# Calculated density and mean nearest-neighbour distance for crystals of space group Cm

The table below gives the density and mean nearest-neighbour distance of 16 crystals of space group Cm, calculated with PBE in GPAW. One column is not a result of the calculations at all: the mean atomic mass is given by the formula.

```json
[
  {"crystal": "Cu2As2TeSe2S3", "density (g/cm³)": 4.222, "mean atomic mass (u)": 65.87, "mean nearest-neighbour distance (Å)": 2.35},
  {"crystal": "VMn2PO7", "density (g/cm³)": 3.774, "mean atomic mass (u)": 27.62, "mean nearest-neighbour distance (Å)": 1.71},
  {"crystal": "Cd2SeS", "density (g/cm³)": 5.036, "mean atomic mass (u)": 83.96, "mean nearest-neighbour distance (Å)": 2.59},
  {"crystal": "CoRu3Mo2", "density (g/cm³)": 11.035, "mean atomic mass (u)": 92.34, "mean nearest-neighbour distance (Å)": 2.63},
  {"crystal": "Ge3C2", "density (g/cm³)": 5.672, "mean atomic mass (u)": 48.38, "mean nearest-neighbour distance (Å)": 1.95},
  {"crystal": "Nb2MoSi4Ge2", "density (g/cm³)": 6.640, "mean atomic mass (u)": 59.93, "mean nearest-neighbour distance (Å)": 2.67},
  {"crystal": "Ge11C", "density (g/cm³)": 5.140, "mean atomic mass (u)": 67.58, "mean nearest-neighbour distance (Å)": 2.33},
  {"crystal": "Al3AsP2", "density (g/cm³)": 2.769, "mean atomic mass (u)": 36.30, "mean nearest-neighbour distance (Å)": 2.40},
  {"crystal": "SiGe4Sn3C2", "density (g/cm³)": 5.464, "mean atomic mass (u)": 69.88, "mean nearest-neighbour distance (Å)": 2.25},
  {"crystal": "Ta2NbTe6", "density (g/cm³)": 8.219, "mean atomic mass (u)": 135.60, "mean nearest-neighbour distance (Å)": 2.75},
  {"crystal": "TaW2Si5Ge", "density (g/cm³)": 9.805, "mean atomic mass (u)": 84.63, "mean nearest-neighbour distance (Å)": 2.65},
  {"crystal": "InAlN2", "density (g/cm³)": 5.360, "mean atomic mass (u)": 42.45, "mean nearest-neighbour distance (Å)": 1.97},
  {"crystal": "Si4Ge2Sn3C5", "density (g/cm³)": 5.114, "mean atomic mass (u)": 48.13, "mean nearest-neighbour distance (Å)": 2.06},
  {"crystal": "Na3Tl2Ag3Se4", "density (g/cm³)": 5.523, "mean atomic mass (u)": 93.10, "mean nearest-neighbour distance (Å)": 2.76},
  {"crystal": "W2MoSi3Ge3", "density (g/cm³)": 9.720, "mean atomic mass (u)": 85.09, "mean nearest-neighbour distance (Å)": 2.63},
  {"crystal": "GePb6C5", "density (g/cm³)": 9.027, "mean atomic mass (u)": 114.66, "mean nearest-neighbour distance (Å)": 2.35}
]
```

- In most cases, going to a crystal with a higher mean atomic mass also brings a larger mean nearest-neighbour distance.
- The tendency does not hold everywhere. Take GePb6C5 and Nb2MoSi4Ge2: GePb6C5 has the higher mean atomic mass, 114.66 u against 59.93 u, but its mean nearest-neighbour distance of 2.35 Å is smaller than the 2.67 Å of Nb2MoSi4Ge2.
- The largest mean nearest-neighbour distance in the table belongs to Na3Tl2Ag3Se4, at 2.76 Å, and the smallest to VMn2PO7, at 1.71 Å.